The table below lists density, bulk modulus, Young's modulus and band gap for 12 crystals of space group I-4, all calculated at the LDA level with VASP 6.6.1.

```
crystal     density (g/cm³)  bulk modulus (GPa)  Young's modulus (GPa)  band gap (eV)
TiSnS4                 3.46               22.95                   32.4           0.78
InPS4                  3.35               27.71                   36.6           2.16
BiPS4                  4.50               37.62                   26.5           0.81
GaInAg2Te4             6.21               52.02                   47.5           0.19
In4Sb2AsP              5.66               54.67                   66.2           0.00
YInAg2Se4              5.58               58.15                   20.7           0.94
MgZnGe2As4             4.81               66.60                   83.0           0.34
YInAg2S4               4.74               67.28                   25.7           1.31
Ga4Sb2AsP              5.43               67.70                  102.3           0.56
Al4Sb2AsP              3.84               67.88                   91.9           1.06
Zn2SiGeP4              3.92               92.92                  139.7           1.00
Mg2SiSnN4              4.37              161.42                  205.5           2.28
```

Ranked by density, GaInAg2Te4 stands at the top with 6.21 g/cm³ and InPS4 at the bottom with 3.35 g/cm³. As a rule, a higher density goes along with a smaller band gap in this table. Against this trend, YInAg2S4 has a higher density than TiSnS4 (4.74 g/cm³ and 3.46 g/cm³), but its band gap of 1.31 eV is larger than the 0.78 eV of TiSnS4. With one element moving down its group, the density rises throughout: Al4Sb2AsP 3.84 g/cm³, Ga4Sb2AsP 5.43 g/cm³, In4Sb2AsP 5.66 g/cm³. Similar densities do not mean similar band gaps, as In4Sb2AsP and YInAg2Se4 show with 5.66 g/cm³ and 5.58 g/cm³ against 0.00 eV and 0.94 eV. Taking the 3 crystals that contain silver separately, their mean density is 5.51 g/cm³, and that of the others 4.37 g/cm³.